## Volume per atom, band gap and effective electron mass for a set of crystals that contain cadmium

For 6 crystals that contain cadmium we calculated the volume per atom, band gap and effective electron mass with RPBE+D3, using GPAW, and collected the results in the table below.

```
crystal,volume per atom (Å³),band gap (eV),electron mass (mₑ)
Cd2TeS (P-4m2),30.034,0.644,0.09
Cd4Te3S (P-43m),32.605,0.699,0.07
CdTe (zinc blende),35.338,0.805,0.07
CdTe (wurtzite),35.309,0.851,0.07
Cd4TeS3 (P-43m),27.652,0.857,0.11
CdS (zinc blende),25.399,1.258,0.14
```

Across the table, a larger volume per atom tends to go with a smaller effective electron mass.

The band gaps here were computed with RPBE+D3, which usually gives smaller values than measurement.